**Calculated minimum direct gaps of crystals that contain sulfur**

The table lists the minimum direct gaps of 7 crystals that contain sulfur, calculated with LDA in SIESTA 5.4.2. The structures used here come from an earlier relaxation with PBE+D3(BJ). The mean atomic mass is simply worked out from the formula, not obtained from the calculations.

```
crystal,structure,mean atomic mass (u),minimum direct gap (eV)
W4SeS7,Pm,86.6,1.40
Mo2Se3S,P3m1,76.8,1.26
WMo3Se3S5,Pm,72.4,1.24
HfPtSe2S2,P3m1,99.3,0.96
Sn4Se3S5,Cm,72.7,0.59
HfTiS6,Pm,52.3,0.53
HfPtSe2S2,P2/m,99.3,0.35
```

The largest minimum direct gap belongs to W4SeS7, at 1.40 eV. The smallest minimum direct gap belongs to HfPtSe2S2 (P2/m), at 0.35 eV. Comparing the minimum direct gap with the mean atomic mass, no clear pattern appears in these data. Among the crystals, 3 contain hafnium. Their mean minimum direct gap is 0.61 eV, while the other crystals have a mean of 1.12 eV.